### Crystals that contain oxygen, calculated shear modulus, transverse speed of sound, Poisson's ratio and elastic constant C44

For 8 crystals that contain oxygen, the table gives the shear modulus, transverse speed of sound, Poisson's ratio and elastic constant C44, as calculated with MACE-MPA-0 in MACE 0.3.16.

```
crystal            shear modulus (GPa)  transverse speed of sound (km/s)  Poisson's ratio  C44 (GPa)
Sr2AgIO6 (Fm-3m)                  30.5                             2.313           0.3506       23.4
NdYO3 (P3m1)                      30.9                             2.215           0.3901       69.6
SiO2 (P4_12_12)                   40.3                             4.333          -0.1550       71.3
YScTi2O6 (P-3m1)                  54.1                             3.508           0.3602       67.6
Na2ZrMoO6 (R3)                    54.6                             3.563           0.2690       49.9
NaTiSnBiO6 (R3)                   66.0                             3.194           0.2736       66.0
MoTe3O12 (P4/mmm)                 98.2                             4.440           0.2346       56.5
MgSiO3 (R3c)                     133.8                             5.892           0.2435      120.2
```

The transverse speed of sound is highest for MgSiO3 (5.892 km/s) and lowest for NdYO3 (2.215 km/s). The transverse speed of sound tends to be lower where the Poisson's ratio is higher. MgSiO3 and SiO2 go against this. MgSiO3 has the higher Poisson's ratio (0.2435 against -0.1550), yet its transverse speed of sound is higher: 5.892 km/s against 4.333 km/s.